## Table: volume per atom, band gap, maximum zone-centre phonon frequency without LO shift and refractive index of crystals that contain chlorine

This table holds the calculated volume per atom, band gap, maximum zone-centre phonon frequency without LO shift and refractive index of 8 crystals that contain chlorine. The calculations were done in VASP 6.6.1 at the PBEsol level.

| crystal | volume per atom (Å³) | band gap (eV) | max. phonon at Γ, no LO shift (cm⁻¹) | long-wavelength refractive index |
|---|---|---|---|---|
| NaLiCl2 (P4/mmm) | 19.40 | 5.5 | 243.91 | 1.7 |
| Cs2LiLaCl6 (Fm-3m) | 29.64 | 4.8 | 274.93 | 1.7 |
| Cs2ClF (P4/mbm) | 30.88 | 4.8 | 215.07 | 1.6 |
| CaBrCl (P2/m) | 30.14 | 4.7 | 230.50 | 1.8 |
| K2Ca2BrCl5 (Cmmm) | 31.02 | 4.4 | 280.13 | 1.6 |
| Rb2LaAgCl6 (Fm-3m) | 31.21 | 3.3 | 295.18 | 1.8 |
| Cs3Bi2Cl9 (P321) | 33.58 | 3.0 | 281.89 | 1.9 |
| Na3ClO (Pm-3m) | 18.01 | 2.1 | 409.01 | 1.7 |

In most cases, the crystal with the higher maximum zone-centre phonon frequency without LO shift has the smaller band gap. An exception: NaLiCl2 has a maximum zone-centre phonon frequency without LO shift of 243.91 cm⁻¹ and Cs2ClF one of 215.07 cm⁻¹, so the maximum zone-centre phonon frequency without LO shift of NaLiCl2 is higher. Even so, the band gap of NaLiCl2 (5.5 eV) is larger than that of Cs2ClF (4.8 eV). Compare K2Ca2BrCl5 and Cs3Bi2Cl9: with a maximum zone-centre phonon frequency without LO shift of 280.13 cm⁻¹ and 281.89 cm⁻¹, they are very close, yet the band gap is 4.4 eV for one and 3.0 eV for the other.